## A look at linear thermal expansion coefficient at 300 K, bulk modulus and volume per atom in crystals that contain silver

Using VASP and PBEsol, we calculated the linear thermal expansion coefficient at 300 K, bulk modulus and volume per atom for 14 crystals that contain silver, and the table shows the results.

```
crystal      structure  linear thermal expansion at 300 K (×10⁻⁶/K)  bulk modulus (GPa)  volume per atom (Å³)
Li2AlAg          F-43m                                        21.51                55.6                  15.1
AgPd            P4/mmm                                        12.71               157.7                  15.5
TiAlAg        P6_3/mmc                                        12.05               122.4                  16.1
MgZnAg2        Heusler                                        21.53                92.6                  16.2
KAgF4           I4/mcm                                        35.33                25.6                  16.6
Li2AgSn          F-43m                                        21.78                54.5                  17.0
Li2InAg          F-43m                                        22.66                51.0                  17.0
MgCdAg2        Heusler                                        20.82                85.6                  17.9
Mg4TlAg3         Im-3m                                        24.12                64.0                  18.9
CaAgTeF         P4/nmm                                        20.31                60.1                  20.1
AgGaS2           I-42d                                         5.51                72.6                  20.9
Na2AgSn          F-43m                                        34.58                36.5                  21.7
MgAgSn    half-Heusler                                        16.27                64.7                  22.3
Y2AgAu         Heusler                                        13.59                86.1                  22.6
```

There is a clear tendency here for a larger linear thermal expansion coefficient at 300 K to come with a lower bulk modulus. The trend does not hold for MgZnAg2 and MgAgSn. With 21.53 ×10⁻⁶/K against 16.27 ×10⁻⁶/K, MgZnAg2 is the one whose linear thermal expansion coefficient at 300 K is larger, but its bulk modulus is higher (92.6 GPa against 64.7 GPa). Likewise, AgPd has a larger linear thermal expansion coefficient at 300 K than AgGaS2 (12.71 ×10⁻⁶/K and 5.51 ×10⁻⁶/K respectively), yet its bulk modulus is higher: 157.7 GPa, compared with 72.6 GPa for AgGaS2.